The table lists the change in volume per atom, distance to the site's neighbours and gap between filled and empty levels of 6 rhenium-doped crystals that contain sulfur, all calculated with r2SCAN+rVV10 in the unnamed plane-wave code.

| crystal | crystal structure | defect | change in volume (%) | mean distance to neighbours (Å) | gap between filled and empty levels (eV) |
|---|---|---|---|---|---|
| HfS2 | CdI2 type | Re-doped, cell of 27 atoms | -1.589 | 2.454 | 0.9 |
| WMo3Se3S5 | Cm | Re-doped, cell of 24 atoms | -0.348 | 2.454 | 0.0 |
| SnS2 | CdI2 type | Re-doped, cell of 27 atoms | -1.213 | 2.431 | 0.6 |
| WMoTe2S2 | P-6m2 | Re-doped, −1.6% biaxial strain in the (0001) plane, cell of 24 atoms | -0.331 | 2.410 | 0.0 |
| WMoSeS3 | P3m1 | Re-doped, cell of 24 atoms | 0.038 | 2.387 | 0.0 |
| SnS | Pnma | Re-doped, cell of 32 atoms | -2.208 | 2.371 | 0.1 |

Of the crystals in the table, 3 contain molybdenum. Their mean gap between filled and empty levels is 0.0 eV, against 0.5 eV for the remainder. Crystals with a larger change in volume per atom tend to have a smaller gap between filled and empty levels. One exception involves Re-doped HfS2 and Re-doped SnS. Although Re-doped HfS2 has the larger change in volume per atom, with -1.589 % against -2.208 %, its gap between filled and empty levels of 0.9 eV is larger than that of Re-doped SnS, 0.1 eV.